# Crystals of three elements compared by Debye temperature and Young's modulus

Here we compare Debye temperature and Young's modulus for 7 crystals of three elements. The values come from calculations with PW91, run in Quantum ESPRESSO.

```
crystal         structure  elastic Debye temperature (K)  Young's modulus (GPa)
Ti4C3N              Pm-3m                          952.4                    469
CaTiO3   cubic perovskite                          757.8                    262
SrTiO3   cubic perovskite                          671.4                    271
BaTiO3   cubic perovskite                          595.6                    265
PbTiO3   cubic perovskite                          482.6                    235
ScNiBi       half-Heusler                          303.6                    134
YNiBi        half-Heusler                          276.2                    122
```

Of all the crystals here, Ti4C3N has the highest Debye temperature. Its value is 952.4 K. The lowest Debye temperature is that of YNiBi, 276.2 K. Debye temperature and Young's modulus tend to move together. Where the Debye temperature is higher, the Young's modulus is mostly higher. Take CaTiO3 and SrTiO3. CaTiO3 has the higher Debye temperature, 757.8 K against 671.4 K. But its Young's modulus is lower, 262 GPa against 271 GPa. In the series CaTiO3 757.8 K, SrTiO3 671.4 K, BaTiO3 595.6 K, only one element is replaced, down the same group. The Debye temperature drops step by step.